The table below lists the minimum direct gaps of 11 crystals of space group R-3m that contain oxygen, calculated with PBEsol in Quantum ESPRESSO. The atomic positions and cell shapes had already been relaxed with PBE, not with the method used for these calculations. The mean atomic mass column needs no calculation, since it is fixed by the formula of each crystal.

| crystal | mean atomic mass (u) | minimum direct gap (eV) |
|---|---|---|
| BeAu4O6 | 81 | 0.519 |
| Rb2O | 62 | 0.550 |
| MgZn4O5 | 37 | 1.174 |
| PbSb2O6 | 61 | 2.218 |
| BaSrO2 | 64 | 2.578 |
| SnSiO4 | 35 | 2.581 |
| Li7AuO4 | 26 | 2.692 |
| La4HfTi3O14 | 50 | 2.939 |
| Mg3ZnO4 | 25 | 3.102 |
| Zr3Hf2O10 | 53 | 3.632 |
| NaAlO2 | 20 | 4.694 |

On the whole, the larger the minimum direct gap, the lower the mean atomic mass. The rule does not hold for every pair. Although Zr3Hf2O10 has the larger minimum direct gap (3.632 eV, compared with 2.581 eV for SnSiO4), its mean atomic mass of 53 u is higher than the 35 u of SnSiO4. BaSrO2 and MgZn4O5 also go against the tendency: BaSrO2 has the larger minimum direct gap (2.578 eV against 1.174 eV), yet its mean atomic mass is higher than that of MgZn4O5 (64 u against 37 u). With almost equal minimum direct gap, 2.578 eV for BaSrO2 and 2.581 eV for SnSiO4, the two crystals still differ clearly in mean atomic mass: 64 u and 35 u.